Calculations with MACE-MPA-0, carried out in MACE, give the distance to the site's neighbours and change in volume per atom of the 9 point defects in crystals that contain oxygen listed below.

| crystal | crystal structure | defect | mean distance to neighbours (Å) | change in volume (%) |
|---|---|---|---|---|
| Mg4ZnO5 | R-3m | Al-doped, cell of 40 atoms | 2.002 | 0.146 |
| MgTa2O6 | P4_2/mnm | S-doped, cell of 36 atoms | 2.325 | 2.644 |
| TiP2O7 | Pa-3 | Ge-doped, cell of 40 atoms | 1.731 | 1.572 |
| Sr2VGaO6 | Fm-3m | Cl-doped, cell of 40 atoms | 2.684 | 14.726 |
| LaGaO3 | R-3c | 16.7% P | 2.478 | 24.142 |
| Si3CO8 | C2 | Al-doped, cell of 48 atoms | 1.751 | 0.840 |
| Li2NbAsO6 | R3 | Hf-doped, cell of 40 atoms | 2.086 | 0.790 |
| Hf2TiVO8 | Cm | 6.25% N | 1.964 | 0.246 |
| MgZn5O6 | C222 | Cl-doped, cell of 24 atoms | 2.377 | 4.347 |

A tendency can be seen for the change in volume per atom to be larger in crystals whose distance to the site's neighbours is larger. An exception to the tendency is found in Al-doped Mg4ZnO5 and Ge-doped TiP2O7, where the distance to the site's neighbours is larger for Al-doped Mg4ZnO5 (2.002 Å versus 1.731 Å) while the change in volume per atom of Al-doped Mg4ZnO5 is smaller (0.146 % versus 1.572 %). The change in volume per atom spans from 0.146 % for Al-doped Mg4ZnO5 up to 24.142 % for LaGaO3 with 16.7% P.